Maximum gap near the Fermi level and maximum atomic spin moment of selected point defects in crystals that contain oxygen

Below are 8 point defects in crystals that contain oxygen with their maximum gap near the Fermi level and maximum atomic spin moment. The values come from PBEsol calculations in CP2K 2026.2.

```
crystal    crystal structure                            defect  max. gap near the Fermi level (eV)  max. spin moment of an atom (μB)
K3NaS2O8               P-3m1  H interstitial, cell of 29 atoms                               1.932                               0.4
TiO2                      C2                          12.5% Al                               3.093                               0.5
TiSiO4                 F-43m        Sb-doped, cell of 24 atoms                               1.819                               0.5
MoO3                       –                   12.5% Ta, sheet                               1.127                               0.7
Ga2TeSO                 Imm2        As-doped, cell of 30 atoms                               0.864                               0.8
Ba2ZrHfO6              Fm-3m                             25% V                               1.505                               1.0
ZrSiO4                I4_1/a         V-doped, cell of 24 atoms                               1.002                               1.1
Li2MnO2                P-3m1                             25% N                               0.481                               4.7
```

Crystals with a larger maximum gap near the Fermi level mostly have a smaller maximum atomic spin moment. The tendency does not hold for TiO2 with 12.5% Al and the H interstitial in K3NaS2O8. Although TiO2 with 12.5% Al has the larger maximum gap near the Fermi level of the two (3.093 eV, 1.932 eV), its maximum atomic spin moment of 0.5 μB is larger than the 0.4 μB of the H interstitial in K3NaS2O8.